Calculated band gap and minimum optical phonon frequency of crystals that contain gallium

This table holds the band gap and minimum optical phonon frequency of 14 crystals that contain gallium. All values were computed in SIESTA 5.4.2 at the revPBE level.

```json
[
  {"crystal": "ScGaO3", "structure": "R32", "band gap (eV)": 3.50, "min. optical phonon at Γ (cm⁻¹)": 157.0},
  {"crystal": "GaAl3N4", "structure": "P-43m", "band gap (eV)": 3.38, "min. optical phonon at Γ (cm⁻¹)": 238.3},
  {"crystal": "ScAlGa2N4", "structure": "P-42m", "band gap (eV)": 2.41, "min. optical phonon at Γ (cm⁻¹)": 179.9},
  {"crystal": "Ga2O3", "structure": "R-3c", "band gap (eV)": 2.08, "min. optical phonon at Γ (cm⁻¹)": 144.3},
  {"crystal": "Sc3GaN4", "structure": "P-43m", "band gap (eV)": 1.96, "min. optical phonon at Γ (cm⁻¹)": 194.6},
  {"crystal": "TaGaC2", "structure": "P6_3mc", "band gap (eV)": 0.60, "min. optical phonon at Γ (cm⁻¹)": 53.9},
  {"crystal": "GaBP2", "structure": "P-4m2", "band gap (eV)": 0.49, "min. optical phonon at Γ (cm⁻¹)": 164.9},
  {"crystal": "Y3GaN4", "structure": "P-43m", "band gap (eV)": 0.48, "min. optical phonon at Γ (cm⁻¹)": 143.8},
  {"crystal": "VGaC2", "structure": "P6_3mc", "band gap (eV)": 0.43, "min. optical phonon at Γ (cm⁻¹)": 81.7},
  {"crystal": "GaInSbAs", "structure": "R3m", "band gap (eV)": 0.00, "min. optical phonon at Γ (cm⁻¹)": 43.2},
  {"crystal": "GaInSb2", "structure": "P3m1", "band gap (eV)": 0.00, "min. optical phonon at Γ (cm⁻¹)": 35.2},
  {"crystal": "GaIn3N4", "structure": "P-43m", "band gap (eV)": 0.00, "min. optical phonon at Γ (cm⁻¹)": 109.2},
  {"crystal": "ScGaO3", "structure": "cubic perovskite", "band gap (eV)": 0.00, "min. optical phonon at Γ (cm⁻¹)": -214.4},
  {"crystal": "GaBSb2", "structure": "P3m1", "band gap (eV)": 0.00, "min. optical phonon at Γ (cm⁻¹)": 52.2}
]
```

A similar minimum optical phonon frequency does not mean a similar band gap: Ga2O3 and Y3GaN4 have minimum optical phonon frequencies of 144.3 cm⁻¹ and 143.8 cm⁻¹ but band gaps of 2.08 eV and 0.48 eV. On the whole, the band gap rises with the minimum optical phonon frequency: where the minimum optical phonon frequency is higher, the band gap tends to be larger too.

This does not hold for Sc3GaN4 against ScGaO3 (R32). With 194.6 cm⁻¹ its minimum optical phonon frequency is higher than the 157.0 cm⁻¹ of ScGaO3 (R32), but its band gap is smaller: 1.96 eV compared with 3.50 eV. GaBP2 and Ga2O3 also go against the trend. GaBP2 has the higher minimum optical phonon frequency (164.9 cm⁻¹ against 144.3 cm⁻¹), yet its band gap is smaller (0.49 eV against 2.08 eV). Taking only the 3 crystals that contain indium, the mean band gap comes to 0.00 eV, against 1.39 eV for the remaining ones. When a frequency in this table is negative, it should be read as imaginary. The presence of an imaginary frequency tells us that this form of the structure is not stable.